## Table of electron affinity and ionisation energy, films with (010) faces

This memo covers 15 films with (010) faces. For each, electron affinity and ionisation energy were calculated with PBE+D3(BJ), using SIESTA. The input structures had already been relaxed using PBE.

```
crystal          crystal structure    film  electron affinity (eV)  ionisation energy (eV)
MgZn3O4(010)                  Amm2  11.9 Å                   5.160                    5.24
Al4SbAsP2(010)                  Cm   6.1 Å                   4.904                    5.07
AlGa2Sb2As(010)               Imm2   6.4 Å                   4.524                    4.60
Ga2InN3(010)                    Cm   5.0 Å                   4.304                    4.96
CuAgS(010)                    Cmcm  10.3 Å                   4.279                    4.84
Al2GaAsP2(010)                Imm2  11.8 Å                   4.133                    5.20
Sb4Te5Se(010)                   Cm   8.5 Å                   3.927                    4.84
Ga2S3(010)                      Cc   6.6 Å                   3.905                    5.96
Al3BP4(010)                     Cm   7.4 Å                   3.841                    5.46
GaAlSb2(010)                Pmc2_1   7.6 Å                   3.810                    4.62
Ga3AlAs4(010)                   Cm   8.2 Å                   3.807                    4.98
Ga5Sb2As3(010)                  Cm   4.2 Å                   3.607                    4.96
GaIn2Sb2As(010)                 Cm   4.5 Å                   3.553                    4.83
ZnSiN2(010)                 Pna2_1  15.8 Å                   3.357                    6.03
Ca4LiGaAs4(010)                 Cm   8.5 Å                   2.997                    3.53
```

The electron affinity does not follow the ionisation energy in any clear way in this set.